Here we compare maximum shift of a host atom and maximum gap near the Fermi level for 9 point defects in crystals that contain tellurium. The values come from calculations with LDA, run in GPAW 26.7.0.

| crystal | crystal structure | defect | max. shift of a host atom (Å) | max. gap near the Fermi level (eV) |
|---|---|---|---|---|
| Cd6Te2SeS3 | P3m1 | S vacancy (site 3 of 3), cell of 35 atoms | 0.89 | 0.2 |
| InCuTe2 | I-42d | Cu vacancy, cell of 31 atoms | 0.14 | 0.2 |
| Ge2SnTe2Se | P3m1 | Sn vacancy, cell of 23 atoms | 0.24 | 0.3 |
| ScSnSbTe4 | – | Sn-on-Sb antisite, sheet, cell of 28 atoms | 0.04 | 0.5 |
| Ge2TeS | Cm | Ge vacancy (site 1 of 2), cell of 35 atoms | 0.35 | 0.6 |
| BiSb3Te6 | – | Sb-on-Te antisite (site 5 of 6), sheet, cell of 20 atoms | 0.11 | 0.6 |
| Na2Zn3Te4 | P-43m | Na vacancy (site 2 of 2), cell of 35 atoms | 0.37 | 0.9 |
| Mg3MnTe4 | P-4m2 | H interstitial, cell of 33 atoms | 0.28 | 1.0 |
| BaTe | rock salt | Ba vacancy, cell of 31 atoms | 0.08 | 1.4 |

Compare maximum gap near the Fermi level with maximum shift of a host atom. No clear pattern emerges in this table.